### Films with (11-20) faces: surface energy and mean nearest-neighbour distance

This table covers 10 films with (11-20) faces and gives surface energy and mean nearest-neighbour distance for each. The values come from rigid-ion Morse calculations run in LAMMPS.

| crystal | crystal structure | film | surface energy (J/m²) | mean nearest-neighbour distance (Å) |
|---|---|---|---|---|
| BaSrO2(11-20) | R-3m | 3.8 Å | 0.96 | 2.505 |
| SrCaO2(11-20) | P-6m2 | 8.5 Å | 1.14 | 2.369 |
| CaSnO3(11-20) | R-3 | 11.0 Å | 1.68 | 2.052 |
| MgZnO2(11-20) | P-6m2 | 8.8 Å | 1.15 | 1.994 |
| Mg3ZnO4(11-20) | P3m1 | 4.9 Å | 1.25 | 1.937 |
| MgZn2O3(11-20) | P3m1 | 4.8 Å | 1.29 | 1.912 |
| MgTiO3(11-20) | R3c | 5.1 Å | 1.69 | 1.880 |
| ScAlO3(11-20) | R-3 | 10.0 Å | 2.07 | 1.862 |
| MgGeO3(11-20) | R-3 | 7.4 Å | 1.89 | 1.832 |
| Al2O3(11-20) | R-3c | 9.5 Å | 3.05 | 1.782 |

The surface energy of Al2O3(11-20) is the highest here, at 3.05 J/m². That of BaSrO2(11-20) is the lowest, at 0.96 J/m². Where the surface energy is higher, the mean nearest-neighbour distance is mostly smaller. One exception is CaSnO3(11-20). Its surface energy is higher than that of Mg3ZnO4(11-20), 1.68 J/m² against 1.25 J/m². Yet its mean nearest-neighbour distance is larger, 2.052 Å against 1.937 Å. Of the crystals, 3 contain zinc. Their mean surface energy is 1.23 J/m², against 1.78 J/m² for the others.